## Density and formation energy for a set of crystals of three elements

This table holds the density and formation energy of 18 crystals of three elements. All values were computed in GPAW at the PBEsol level.

```
crystal      structure  density (g/cm³)  formation energy (eV/atom)
ZrHfO4           P-4m2             8.42                      -3.526
ZrSiO4          I4_1/a             5.18                      -3.151
GeSnO4          P2_1/m             5.82                      -1.650
Zr2CS         P6_3/mmc             6.28                      -1.515
Sn2CO6            C222             3.91                      -1.118
TiPtSn    half-Heusler            10.32                      -0.853
SrSnS3             R3m             4.30                      -0.822
TaNbI8            P422             4.87                      -0.630
Cd2PbS3          P-3m1             6.83                      -0.554
CsInTe3         P2_1/c             5.20                      -0.533
TiWSi            P-62m             9.72                      -0.515
Pd3Pb2S2          R-3m             9.43                      -0.441
Sn4Se3S          Pm-3m             6.04                      -0.437
AlGeP             P3m1             3.38                      -0.326
Fe2GeP           P-6m2             7.20                      -0.289
Al6NiCu2         P-3m1             4.14                      -0.278
WMoC               R3m            13.26                      -0.097
CoNiCu2             Cm             9.30                       0.095
```

Sorted by formation energy, the crystals show no clear pattern in their densities. Averaged over the 3 crystals that contain zirconium, the formation energy is -2.731 eV/atom. Over the rest it is -0.563 eV/atom. The formation energy is highest for CoNiCu2 (0.095 eV/atom) and lowest for ZrHfO4 (-3.526 eV/atom).